Scope: 11 point defects in crystals that contain zinc. Quantities: change in volume per atom, distance to the site's neighbours and density of states near the Fermi level. All were calculated with r2SCAN in VASP.

```
crystal    crystal structure                      defect  change in volume (%)  mean distance to neighbours (Å)  DOS within 0.4 eV of the Fermi level (states/eV per atom)
Y2Zn17                  R-3m                    2.94% Ni                −0.718                             2.77                                                      0.284
ZnPd6Pb               P4/mmm  Al-doped, cell of 32 atoms                −1.934                             2.74                                                      0.757
LiZn3               P6_3/mmc  Ga-doped, cell of 24 atoms                 1.254                             2.74                                                      0.207
ZnGeH6                   R-3  Sb-doped, cell of 32 atoms                 9.704                             1.87                                                      0.110
LaZn               CsCl type  In-doped, cell of 32 atoms                 1.031                             3.35                                                      0.928
LaZnHg2              Heusler  In-doped, cell of 32 atoms                 0.986                             3.22                                                      0.413
ZnAu               CsCl type                      25% In                 5.252                             2.81                                                      0.248
HfZn2            cubic Laves  Zr-doped, cell of 24 atoms                 0.364                             3.06                                                      0.876
MgZn2            cubic Laves  Ti-doped, cell of 24 atoms                −1.129                             2.98                                                      0.310
YZn                CsCl type  Al-doped, cell of 32 atoms                 0.215                             3.12                                                      0.759
Zn3Pt3Sn2               Pmm2                    16.7% Al                 0.777                             2.90                                                      0.276
```

Sorting by distance to the site's neighbours roughly sorts by density of states near the Fermi level too. A larger distance to the site's neighbours mostly means a higher density of states near the Fermi level. The trend fails for Zn3Pt3Sn2 with 16.7% Al and Al-doped ZnPd6Pb. Of the two, Zn3Pt3Sn2 with 16.7% Al has the larger distance to the site's neighbours, at 2.90 Å against 2.74 Å. Yet its density of states near the Fermi level of 0.276 states/eV per atom is lower than the 0.757 states/eV per atom of Al-doped ZnPd6Pb.